### Calculated mean nearest-neighbour distance, maximum zone-centre phonon frequency without LO shift, density and minimum optical phonon frequency of crystals of space group R-3m that contain nitrogen

For 17 crystals of space group R-3m that contain nitrogen, mean nearest-neighbour distance, maximum zone-centre phonon frequency without LO shift, density and minimum optical phonon frequency were computed at the PBEsol level using the unnamed plane-wave code and are summarized in the table.

| crystal | mean nearest-neighbour distance (Å) | max. phonon at Γ, no LO shift (cm⁻¹) | density (g/cm³) | min. optical phonon at Γ (cm⁻¹) |
|---|---|---|---|---|
| ScBN2 | 1.9681 | 736 | 4.2 | -508 |
| MgSn3C4N8 | 1.5299 | 1941 | 3.9 | -134 |
| InCd2N | 2.5164 | 351 | 8.0 | 40 |
| Sc2GaIn2N5 | 2.2357 | 621 | 6.7 | 78 |
| CdGeN2 | 1.8671 | 900 | 5.6 | 79 |
| ZrSi5N8 | 1.8438 | 926 | 4.4 | 94 |
| Ca3MgC4N8 | 1.5120 | 2076 | 2.4 | 104 |
| LaHfN2 | 2.3374 | 565 | 10.3 | 104 |
| Hf2AlN | 2.4025 | 549 | 10.7 | 106 |
| Sc3InN4 | 2.2430 | 634 | 5.5 | 109 |
| Ge5SnN8 | 1.9449 | 801 | 6.7 | 121 |
| GaInN2 | 2.1880 | 563 | 8.1 | 128 |
| Ge3Sn3N8 | 2.0379 | 791 | 7.0 | 128 |
| Al4GaN5 | 2.0342 | 829 | 4.8 | 135 |
| Si3Ge3N8 | 1.8367 | 880 | 5.4 | 145 |
| MgHfN2 | 2.2129 | 643 | 8.6 | 157 |
| ScVN2 | 2.0970 | 652 | 5.4 | 208 |

The mean nearest-neighbour distance ranges from 1.5120 Å for Ca3MgC4N8 to 2.5164 Å for InCd2N. A higher maximum zone-centre phonon frequency without LO shift is mostly accompanied by a smaller mean nearest-neighbour distance. Compared with GaInN2, Sc3InN4 has a higher maximum zone-centre phonon frequency without LO shift (634 cm⁻¹ against 563 cm⁻¹), while its mean nearest-neighbour distance is larger (2.2430 Å against 2.1880 Å).

Convention: imaginary phonon frequencies appear as negative numbers in the table. Any such value signals that the structure is not stable as given.